Point defects in crystals that contain silver and their defect formation energy, outward shift of the neighbours and maximum shift of a host atom

Listed below are 11 point defects in crystals that contain silver together with their defect formation energy, outward shift of the neighbours and maximum shift of a host atom. These values were obtained from calculations with PET-OMat-S+D3(BJ) performed in UPET.

```
crystal       crystal structure                                                     defect  defect formation energy (eV)  mean outward shift of neighbours (Å)  max. shift of a host atom (Å)
GaInAg2S4                   I-4                 Ag vacancy (site 2 of 2), cell of 31 atoms                          0.65                                 -0.20                           0.22
In2Ag2AsBr               Pmn2_1       In vacancy (next to 2 Ag and 2 As), cell of 23 atoms                          0.64                                 -0.17                           0.29
NaAgO                    I4/mmm                        Ag-on-Na antisite, cell of 36 atoms                          2.44                                  0.00                           0.09
AgHgAsS3                     Cc  S vacancy (next to 2 Ag, 1 As and 1 Hg), cell of 35 atoms                          1.77                                 -0.32                           1.07
LiAgAu2I8                   P-1                 Au vacancy (site 2 of 2), cell of 23 atoms                          0.98                                 -0.10                           0.96
InAgI4                     P2/m        I vacancy (next to 1 Ag and 2 In), cell of 23 atoms                          1.92                                  0.31                           0.35
AgBr                  rock salt                               Br vacancy, cell of 31 atoms                          0.74                                 -0.83                           0.83
Ag4I3Cl                    P3m1                 Ag vacancy (site 1 of 4), cell of 31 atoms                          0.45                                 -0.11                           0.18
Na4Ag4Te2SeS               I4mm                        Se-on-Ag antisite, cell of 24 atoms                          1.03                                  0.01                           0.64
Cs2ScAgCl6                Fm-3m                               Cs vacancy, cell of 29 atoms                          5.02                                  0.04                           0.11
AgGaS2                    I-42d                        Ag-on-Ga antisite, cell of 32 atoms                          2.88                                  0.15                           0.15
```

The highest defect formation energy in the table was found for the Cs vacancy in Cs2ScAgCl6 (5.02 eV), the lowest for the Ag vacancy in Ag4I3Cl (0.45 eV). Crystals with a larger outward shift of the neighbours generally also had a higher defect formation energy. This did not hold for the Ag vacancy in Ag4I3Cl and the S vacancy in AgHgAsS3. The outward shift of the neighbours of the Ag vacancy in Ag4I3Cl, -0.11 Å, exceeded that of the S vacancy in AgHgAsS3, -0.32 Å, but the defect formation energy of the Ag vacancy in Ag4I3Cl was lower, at 0.45 eV against 1.77 eV. A further exception was the In vacancy in In2Ag2AsBr, which had a larger outward shift of the neighbours than the Br vacancy in AgBr (-0.17 Å against -0.83 Å), yet its defect formation energy of 0.64 eV was lower than that of the Br vacancy in AgBr, at 0.74 eV.

Defect energies were computed for the neutral state, taking the pure elements as the reference for atoms added or removed.